The table below lists the density of states near the Fermi level and work function of 7 films with (0001) faces that contain zinc, calculated with PBEsol in VASP.

\begin{tabular}{lrrrr}
\hline
crystal & crystal structure & film & DOS within 0.2 eV of the Fermi level (states/eV per atom) & work function (eV) \\
\hline
ZnGa2(0001) & – & 7 Å, Ga at the surface & 0.43 & 3.8 \\
ScZn3(0001) & P6\_3/mmc & 8.6 Å & 0.41 & 4.0 \\
Mg9Zn6Sn5(0001) & – & 13 Å, Zn at the surface & 0.36 & 4.3 \\
ZnAlGa(0001) & R-3m & 20.6 Å & 0.32 & 4.3 \\
ZnAg2(0001) & – & 7 Å, Ag at the surface & 0.30 & 4.9 \\
LiZn3(0001) & P6\_3/mmc & 8.6 Å & 0.29 & 4.2 \\
Zn(0001) & hcp & 7.2 Å & 0.22 & 4.5 \\
\hline
\end{tabular}

Of the crystals listed, ZnGa2(0001) has the highest density of states near the Fermi level, at 0.43 states/eV per atom, and Zn(0001) has the lowest, at 0.22 states/eV per atom. Crystals with a larger work function generally have a lower density of states near the Fermi level. The tendency does not hold for Mg9Zn6Sn5(0001) and LiZn3(0001): Mg9Zn6Sn5(0001) has the larger work function of the two, 4.3 eV against 4.2 eV, but its density of states near the Fermi level, 0.36 states/eV per atom, is higher than that of LiZn3(0001), 0.29 states/eV per atom.